For 9 silicon vacancies, the maximum shift of a host atom and outward shift of the neighbours were calculated with PBEsol, using the unnamed code. The table collects the results.

| crystal | crystal structure | defect | max. shift of a host atom (Å) | mean outward shift of neighbours (Å) |
|---|---|---|---|---|
| Si3Ge5Sn2 | C2 | Si vacancy (site 2 of 2), cell of 29 atoms | 0.514 | -0.408 |
| ZrTi3Si8 | Amm2 | Si vacancy (next to 6 Si, 4 Ti and 2 Zr), cell of 35 atoms | 0.206 | -0.032 |
| Si7Ge4C | Cm | Si vacancy (site 1 of 7), cell of 35 atoms | 0.913 | -0.459 |
| Si15Ge | Cm | Si vacancy (site 12 of 15), cell of 47 atoms | 0.424 | -0.310 |
| TiPtSi2 | Pm | Si vacancy (site 1 of 8), cell of 31 atoms | 0.215 | -0.017 |
| Si2Te | – | Si vacancy (next to 2 Si and 2 Te), sheet, cell of 23 atoms | 1.601 | -0.361 |
| LaFeSi | P4/nmm | Si vacancy, cell of 23 atoms | 0.131 | -0.037 |
| PdPt5Si5Ge | P4mm | Si vacancy (site 3 of 5), cell of 47 atoms | 0.122 | 0.085 |
| TiTaSi4 | Amm2 | Si vacancy (site 3 of 4), cell of 29 atoms | 0.162 | -0.039 |

Crystals with a larger maximum shift of a host atom mostly have a smaller outward shift of the neighbours. The tendency does not hold for the Si vacancy in TiPtSi2 and the Si vacancy in LaFeSi. The maximum shift of a host atom of the Si vacancy in TiPtSi2 is larger (0.215 Å against 0.131 Å), but its outward shift of the neighbours is larger (-0.017 Å against -0.037 Å). For the outward shift of the neighbours, the mean is -0.029 Å over the 3 crystals that contain titanium and -0.248 Å over all others.